# Computed work function and density of states near the Fermi level for films that contain cobalt

Here we have 10 films that contain cobalt. For each one, the work function and density of states near the Fermi level were calculated with LDA in VASP. All structures had already been relaxed with r2SCAN. The values here were calculated on those structures.

\begin{tabular}{lrrrr}
\hline
crystal & crystal structure & film & work function (eV) & DOS within 0.2 eV of the Fermi level (states/eV per atom) \\
\hline
CoNiSiGe(110) & Pmm2 & 6.7 Å & 4.962 & 0.645 \\
TiAlCoRu(110) & F-43m & 10.4 Å & 4.745 & 0.571 \\
CoPtSiGe(010) & Pmc2\_1 & 18.1 Å & 4.969 & 0.334 \\
TaAlCo2(110) & Heusler & 8.3 Å & 4.876 & 0.922 \\
TiAlCoCu(110) & Pmm2 & 4.4 Å & 4.733 & 1.019 \\
CoS(10-10) & NiAs type & 8.6 Å & 5.478 & 1.000 \\
CoIrSiGe(100) & P2\_1 & 18.4 Å & 4.836 & 0.583 \\
CoCuSn4(101) & P4/mmm & 14.4 Å & 4.456 & 0.511 \\
LuCoCuP2(100) & I-4m2 & 7.5 Å & 4.202 & 0.537 \\
LaCo2Ge2(100) & I4/mmm & 8.0 Å & 4.261 & 0.706 \\
\hline
\end{tabular}

For these crystals, the density of states near the Fermi level and the work function show no clear link. 3 of the crystals contain copper. Their average work function comes to 4.464 eV. The other crystals average 4.875 eV.